# The formation energies of crystals of space group P-1

For 12 crystals of space group P-1, the formation energies were calculated with PBEsol in GPAW. The values are collected in the following table. The mean atomic mass requires no calculation, since it is determined by the formula alone.

| crystal | formation energy (eV/atom) | mean atomic mass (u) |
|---|---|---|
| HfPt8Mo | -0.5041 | 183.51 |
| In2AuSb2 | -0.0635 | 134.03 |
| Pt4Se3S | -0.3159 | 131.16 |
| Pd2PtSnTe4 | -0.2672 | 129.63 |
| Cs2SiTe4 | -0.5927 | 114.90 |
| Ta2NbWS8 | -0.8404 | 74.59 |
| TaVCdO6 | -2.2737 | 48.92 |
| Nb4S5O5 | -1.5293 | 43.71 |
| Ca2MgBi2H4O10 | -1.6062 | 36.13 |
| Ca2MgSb2H4O10 | -1.8413 | 26.95 |
| Ca2MgAs2H4O10 | -1.9069 | 22.02 |
| Ca2MgP2H4O10 | -2.3191 | 17.39 |

Of all entries, In2AuSb2 shows the highest formation energy and Ca2MgP2H4O10 the lowest, with values of -0.0635 eV/atom and -2.3191 eV/atom. Crystals with a higher formation energy tend to have a higher mean atomic mass as well. One counterexample is Pd2PtSnTe4, whose formation energy of -0.2672 eV/atom is higher than that of HfPt8Mo (-0.5041 eV/atom). Its mean atomic mass of 129.63 u is nevertheless lower than the 183.51 u found for HfPt8Mo. A mean formation energy of -1.9127 eV/atom is found for the 6 crystals that contain oxygen, compared with -0.4306 eV/atom for the rest. The series Ca2MgP2H4O10 -2.3191 eV/atom, Ca2MgAs2H4O10 -1.9069 eV/atom, Ca2MgSb2H4O10 -1.8413 eV/atom, Ca2MgBi2H4O10 -1.6062 eV/atom differs in only one element, taken from successive rows of the same group. The formation energy rises at each step.